## Calculated values of substitution energy and change in volume per atom for point defects in crystals that contain titanium

Listed below are 14 point defects in crystals that contain titanium. For each, the substitution energy and change in volume per atom were obtained by calculation with PBE+D3(BJ) in VASP 6.6.1.

```
crystal     crystal structure                                                               defect  substitution energy (eV)  change in volume (%)
Ti2BrN2Cl                 R3m                                           Te-doped, cell of 24 atoms                     2.878                  3.20
ZrTiSe2S2                  Pm                                           As-doped, cell of 24 atoms                     2.221                 −0.90
TiS2                CdI2 type  P-doped, +1.5% biaxial strain in the (0001) plane, cell of 27 atoms                     2.000                 −1.10
TiSnSeS3                 P3m1                                            V-doped, cell of 24 atoms                     1.679                 −0.88
TiSnSe4                  P3m1                                            V-doped, cell of 24 atoms                     1.664                 −0.91
TiSn2Se5S                P3m1                                           Sb-doped, cell of 36 atoms                     1.374                  0.27
TiSn3Se4S4               P3m1                                           Sb-doped, cell of 36 atoms                     0.705                  0.03
TiSn2Se6                P-3m1                                           Ga-doped, cell of 36 atoms                     0.278                 −2.57
ZrTiSe4                  P2/m  La-doped, +2.4% biaxial strain in the (100) plane, cell of 24 atoms                     0.219                 −0.09
TiSnTe4                  P3m1                                           Ga-doped, cell of 24 atoms                    −0.101                 −1.88
TiTe2               CdI2 type                                            I-doped, cell of 27 atoms                    −0.368                  0.92
TiMoSeS3                 P3m1                                           Cl-doped, cell of 24 atoms                    −0.693                  0.90
HfTiSe3S                 P3m1                                           Cl-doped, cell of 24 atoms                    −0.799                  0.18
TiPb2S6                 P-3m1                                           Ga-doped, cell of 36 atoms                    −0.837                 −3.55
```

No systematic dependence of the change in volume per atom on the substitution energy can be discerned among the crystals listed. Of all crystals listed, Te-doped Ti2BrN2Cl has the largest change in volume per atom (3.20 %) and Ga-doped TiPb2S6 the smallest (−3.55 %). Each defect is neutral, and its energy is computed for atoms exchanged with the pure elements.